## Calculated volume per atom and minimum direct gap of crystals of space group P1

The following 9 crystals of space group P1 were calculated with rVV10 in the unnamed plane-wave code, and the table gives their volume per atom and minimum direct gap. The mean atomic mass requires no calculation beyond the formula of each crystal.

| crystal | mean atomic mass (u) | volume per atom (Å³) | minimum direct gap (eV) |
|---|---|---|---|
| H15C7N2ClO4 | 7.8 | 8.26 | 4.455 |
| H17C20N2ClO4 | 8.7 | 9.66 | 3.149 |
| AlIn3Se4 | 85.9 | 27.42 | 1.183 |
| SbTeS2 | 78.4 | 28.36 | 0.340 |
| AsTeS2 | 66.7 | 28.50 | 0.559 |
| PTeS2 | 55.7 | 29.14 | 0.849 |
| Si4Sn4Te9S3 | 91.6 | 31.95 | 0.983 |
| Ge4Sn4Te9S3 | 100.5 | 32.40 | 0.419 |
| InBiI2Br4 | 112.2 | 36.18 | 1.904 |

The volume per atom ranges from 8.26 Å³ for H15C7N2ClO4 to 36.18 Å³ for InBiI2Br4. There is a tendency for the mean atomic mass to be higher in crystals whose volume per atom is larger, with some exceptions. A counterexample is PTeS2 against AlIn3Se4: its volume per atom is larger (29.14 Å³ against 27.42 Å³), but its mean atomic mass of 55.7 u is lower than the 85.9 u of AlIn3Se4. Splitting the table by whether the crystals contain sulfur gives mean volumes per atom of 30.07 Å³ for those 5 crystals and 20.38 Å³ for the others.